The table lists 14 crystals of four elements. For each, it gives the Debye temperature and elastic constant C44. The values were calculated with PBEsol in Quantum ESPRESSO.

| crystal | structure | elastic Debye temperature (K) | C44 (GPa) |
|---|---|---|---|
| Sr2NbAlO6 | Fm-3m | 656.3 | 119 |
| ZrMoCN | P4/mmm | 697.0 | 122 |
| SrCa2SbN | P4/mmm | 384.6 | 42 |
| InCdSbS | R3m | 198.2 | 16 |
| MgCd2Te2Se | P3m1 | 175.6 | 12 |
| Li2Ag2BrCl3 | R3m | 198.5 | 11 |
| SrCaPCl | P4/mmm | 347.3 | 23 |
| Cs2NaYCl6 | Fm-3m | 199.0 | 9 |
| Al2InBN4 | P-42m | 755.7 | 156 |
| Zn3CdSeS3 | R3m | 288.9 | 24 |
| Ba2MgWO6 | Fm-3m | 466.5 | 94 |
| MgZn2SeS2 | I-4m2 | 309.9 | 35 |
| Rb2KTaO8 | I-42m | 228.7 | 11 |
| MgZr2IN3 | P4/mmm | 417.8 | 24 |

We saw a tendency in the table. Where the Debye temperature was higher, the elastic constant C44 was mostly higher too. Cs2NaYCl6 went against this. Its Debye temperature was higher than that of MgCd2Te2Se (199.0 K against 175.6 K). Yet its elastic constant C44 was lower: 9 GPa against 12 GPa. The highest Debye temperature belonged to Al2InBN4. It came to 755.7 K. The lowest belonged to MgCd2Te2Se, at 175.6 K. The mean Debye temperature was 563.8 K for the 4 crystals that contain nitrogen. It was 306.9 K for all other crystals.